### Density and volume per atom for a set of crystals of space group Pnma

Calculated with PBE+D3 in SIESTA, the density and volume per atom of 10 crystals of space group Pnma are collected in the table below.

| crystal | density (g/cm³) | volume per atom (Å³) |
|---|---|---|
| NaMgF3 | 2.925 | 11.840 |
| LuInO3 | 8.582 | 13.072 |
| ZnSnO3 | 6.685 | 11.530 |
| SbSeI | 5.562 | 32.607 |
| BiSBr | 6.388 | 27.809 |
| SbSI | 5.093 | 30.510 |
| CdSnO3 | 7.301 | 12.697 |
| MgSnO3 | 5.505 | 11.523 |
| SrSnO3 | 6.105 | 13.836 |
| Mg2SiO4 | 3.141 | 10.625 |

In this set, knowing the density of a crystal says little about its volume per atom. In g/cm³, density is 1.6605 times the mean atomic mass in u divided by the volume per atom in Å³.